Results for films with (0001) faces that contain copper: mean nearest-neighbour distance and surface energy

For 7 films with (0001) faces that contain copper, the table gives the mean nearest-neighbour distance and surface energy, all calculated in VASP at the PBE level.

| crystal | crystal structure | film | mean nearest-neighbour distance (Å) | surface energy (J/m²) |
|---|---|---|---|---|
| Cu3Sn(0001) | P6_3/mmc | 8.6 Å | 2.6418 | 0.9 |
| GaCu3(0001) | P6_3/mmc | 4.3 Å | 2.6169 | 1.0 |
| AlCu4(0001) | R-3m | 10.4 Å | 2.5605 | 1.3 |
| Cu(0001) | P6_3/mmc | 14.7 Å | 2.5577 | 1.3 |
| CoCu2(0001) | P-3m1 | 12.7 Å | 2.5201 | 1.4 |
| Al3Cu2(0001) | P-3m1 | 5.1 Å | 2.5064 | 1.1 |
| InCu3O2(0001) | R-3m | 9.8 Å | 1.9458 | 0.1 |

At 2.6418 Å, the mean nearest-neighbour distance of Cu3Sn(0001) is the largest mean nearest-neighbour distance here. The smallest mean nearest-neighbour distance is that of InCu3O2(0001), at 1.9458 Å. The mean nearest-neighbour distance doesn't follow the surface energy in any obvious pattern across this table.